The table lists mean nearest-neighbour distance and density for 7 crystals that contain oxygen, all calculated at the MS2 level with VASP 6.6.1.

| crystal | structure | mean nearest-neighbour distance (Å) | density (g/cm³) |
|---|---|---|---|
| SiO2 | rutile | 1.76 | 4.3 |
| MgSiO3 | Imm2 | 1.81 | 3.9 |
| Ta2O5 | I4/mmm | 1.91 | 5.6 |
| TaNbAg2O6 | R-3 | 2.07 | 8.0 |
| BaBiO3 | C2/m | 2.26 | 7.9 |
| Nb4Sb2O | P-6m2 | 2.39 | 8.1 |
| Y4BiAsO4 | C2/m | 2.44 | 6.2 |

Between SiO2 (1.76 Å) and Y4BiAsO4 (2.44 Å) lies the whole spread of mean nearest-neighbour distance in this table. A larger mean nearest-neighbour distance tends to come with a higher density in this set. Not every pair fits. Y4BiAsO4 has 2.44 Å for the mean nearest-neighbour distance and TaNbAg2O6 has 2.07 Å, but the density of Y4BiAsO4 (6.2 g/cm³) is lower than that of TaNbAg2O6 (8.0 g/cm³).